Calculated distance to the site's neighbours, change in volume per atom and maximum gap near the Fermi level for point defects in crystals that contain scandium

Calculated distance to the site's neighbours, change in volume per atom and maximum gap near the Fermi level for 17 point defects in crystals that contain scandium. Method PBEsol, program VASP.

| crystal | crystal structure | defect | mean distance to neighbours (Å) | change in volume (%) | max. gap near the Fermi level (eV) |
|---|---|---|---|---|---|
| YSc3O6 | R3 | Ti-doped, cell of 40 atoms | 2.0549 | -0.802 | 3.611 |
| ScNbSi2O8 | I-4m2 | Ge-doped, cell of 36 atoms | 1.7307 | 1.346 | 2.955 |
| Ba2ScNbO6 | Fm-3m | 16.7% Cl | 2.4928 | 10.734 | 2.407 |
| ScAl2N3 | Immm | Sn-doped, cell of 30 atoms | 2.1679 | 2.707 | 1.500 |
| ScInN2 | P2/m | 8.33% Se | 2.5365 | 6.288 | 1.171 |
| YSc2In2N5 | R3m | 16.7% Ti | 2.1630 | -0.913 | 1.040 |
| Y2ScInN4 | R3m | 25% O | 2.3661 | -1.130 | 0.900 |
| Sc2S3 | C2/m | Br-doped, cell of 30 atoms | 2.7660 | 0.131 | 0.874 |
| YScAl2N4 | P2/m | Mg-doped, cell of 32 atoms | 2.2730 | -0.536 | 0.817 |
| ScAlGaN3 | I4mm | Sn-doped, −2% biaxial strain in the (001) plane, cell of 30 atoms | 2.1850 | 3.546 | 0.810 |
| YSc2In3N6 | Cm | 16.7% O | 2.4121 | 1.996 | 0.724 |
| Sc2InN3 | P-3m1 | Pb-doped, cell of 36 atoms | 2.3288 | 0.840 | 0.693 |
| Sc4InN5 | Immm | 12.5% Hf | 2.2098 | 0.053 | 0.497 |
| Sc3InN4 | C2/m | 16.7% Zr | 2.2344 | 0.687 | 0.485 |
| YScAlN3 | P3m1 | Pb-doped, cell of 24 atoms | 2.2853 | 4.104 | 0.480 |
| ScIn3N4 | P-43m | C-doped, cell of 32 atoms | 2.1881 | 0.635 | 0.396 |
| Sc3AlN4 | Cmmm | O-doped, cell of 32 atoms | 2.2395 | -0.290 | 0.257 |

The largest maximum gap near the Fermi level belongs to Ti-doped YSc3O6 (3.611 eV) and the smallest to O-doped Sc3AlN4 (0.257 eV). Maximum gap near the Fermi level and distance to the site's neighbours show no consistent trend here. Crystals that contain oxygen: 3, mean maximum gap near the Fermi level 2.991 eV. All others: mean 0.760 eV.